Ionisation energy, electron affinity and minimum direct gap of films that contain sodium

The ionisation energy, electron affinity and minimum direct gap shown for these 15 films that contain sodium come from HSE06 calculations run in VASP 6.6.1. Relaxation of the crystal structures was done first, with PBE.

| crystal | crystal structure | film | ionisation energy (eV) | electron affinity (eV) | minimum direct gap (eV) |
|---|---|---|---|---|---|
| Na6PbO5(100) | I4mm | 11.7 Å | 4.150 | 3.32 | 0.872 |
| NaGeN(11-20) | P6_3mc | 9.3 Å | 3.558 | 1.95 | 1.630 |
| NaScTeS(11-20) | R3m | 6.0 Å | 5.100 | 3.19 | 1.909 |
| NaBiTeSe(11-20) | R3m | 8.7 Å | 5.372 | 3.37 | 2.102 |
| NaS(10-10) | P-62m | 11.1 Å | 4.431 | 2.98 | 2.252 |
| NaBiO2(001) | C2/c | 9.6 Å | 5.283 | 2.37 | 2.946 |
| NaBiS2(11-20) | R-3m | 4.1 Å | 5.491 | 2.43 | 3.300 |
| Na2HgO2(110) | – | 7 Å, Hg at the surface | 5.840 | 2.45 | 3.421 |
| NaCuCl2(11-20) | P3m1 | 4.1 Å | 5.692 | 2.06 | 3.630 |
| NaAgBrCl(11-20) | R3m | 8.3 Å | 6.671 | 2.90 | 3.786 |
| NaLuO2(001) | I4_1/amd | 5.0 Å | 5.600 | 1.51 | 4.087 |
| K4NaCl5(100) | C2/m | 19.1 Å | 5.755 | 1.07 | 4.689 |
| Na5Br4Cl(100) | I4/mmm | 8.4 Å | 6.853 | 2.07 | 4.785 |
| RbNaTiF6(110) | F-43m | 12.0 Å | 9.978 | 3.52 | 6.455 |
| Na2ClF(110) | P4/mmm | 13.3 Å | 8.057 | 1.38 | 6.673 |

Crystals with a larger minimum direct gap tend to have a higher ionisation energy, though not in every case. NaLuO2(001) runs against this: its minimum direct gap is larger than that of Na2HgO2(110) (4.087 eV against 3.421 eV), yet its ionisation energy is lower (5.600 eV against 5.840 eV). A further exception: K4NaCl5(100) has a larger minimum direct gap than NaAgBrCl(11-20) (4.689 eV against 3.786 eV), while the ionisation energy of K4NaCl5(100) (5.755 eV) is lower than that of NaAgBrCl(11-20) (6.671 eV). For the 5 crystals that contain chlorine, the mean minimum direct gap comes to 4.713 eV. For the others it comes to 2.897 eV.